Table of ionisation energy and minimum direct gap for films that contain nitrogen

For each of 17 films that contain nitrogen, the following table gives the ionisation energy and minimum direct gap as calculated with r2SCAN in VASP 6.6.1. Prior to computing the properties, each structure was relaxed with PBE.

| crystal | crystal structure | film | ionisation energy (eV) | minimum direct gap (eV) |
|---|---|---|---|---|
| GaInN2(010) | Cm | 5.1 Å | 5.5 | 0.8 |
| MgSiN2(110) | I-42d | 4.9 Å | 5.2 | 2.6 |
| ScAlN2(110) | P4/mmm | 8.7 Å | 3.8 | 1.9 |
| MgHfN2(110) | I-42d | 8.6 Å | 4.1 | 1.7 |
| Sn3N4(0001) | P6_3/m | 6.9 Å | 6.1 | 0.5 |
| Ta3N5(001) | Cmcm | 20.7 Å | 5.0 | 1.7 |
| Sc3Al2BN6(11-20) | – | 9 Å, B at the surface | 3.8 | 1.5 |
| Ge15P2N18(0001) | – | 8 Å, P at the surface | 6.0 | 1.3 |
| YSc2In2N5(110) | C2/m | 9.4 Å | 4.1 | 0.9 |
| InN(10-10) | wurtzite | 12.4 Å | 5.3 | 0.4 |
| AlBN2(11-20) | P3m1 | 8.6 Å | 5.3 | 3.1 |
| Sc2InN3(001) | – | 14 Å, In at the surface | 4.0 | 0.6 |
| LiPN2(110) | I-42d | 9.7 Å | 6.4 | 3.5 |
| TaNO(010) | P2_1/c | 10.1 Å | 3.3 | 0.9 |
| Ge3N4(0001) | P6_3/m | 4.7 Å | 6.3 | 0.6 |
| YSc5N6(100) | C2/m | 13.8 Å | 3.9 | 0.4 |
| Si3N4(0001) | P6_3/m | 4.4 Å | 6.0 | 1.7 |

No clear relation between the ionisation energy and the minimum direct gap is apparent in this table.